# Log entry: lattice parameter a, Fermi velocity and elastic constant C44 of crystals with the fcc structure

For 7 crystals with the fcc structure I ran optB88-vdW calculations in SIESTA to get the lattice parameter a, Fermi velocity and elastic constant C44. The values are in the table.

| crystal | a (Å) | mean Fermi velocity (×10⁵ m/s) | C44 (GPa) |
|---|---|---|---|
| Pt | 3.9812 | 3.942 | 67.1 |
| La | 5.2354 | 4.402 | 22.4 |
| Pm | 5.0961 | 4.509 | 30.6 |
| Ru | 3.8225 | 6.640 | 241.5 |
| Ir | 3.8862 | 7.646 | 238.7 |
| Li | 4.2895 | 7.952 | 13.4 |
| Mg | 4.5001 | 11.114 | 18.6 |

Where the elastic constant C44 is higher, the lattice parameter a is usually smaller. The rule is not strict. Compare La and Li. The elastic constant C44 of La is higher (22.4 GPa against 13.4 GPa), and still its lattice parameter a is larger (5.2354 Å against 4.2895 Å).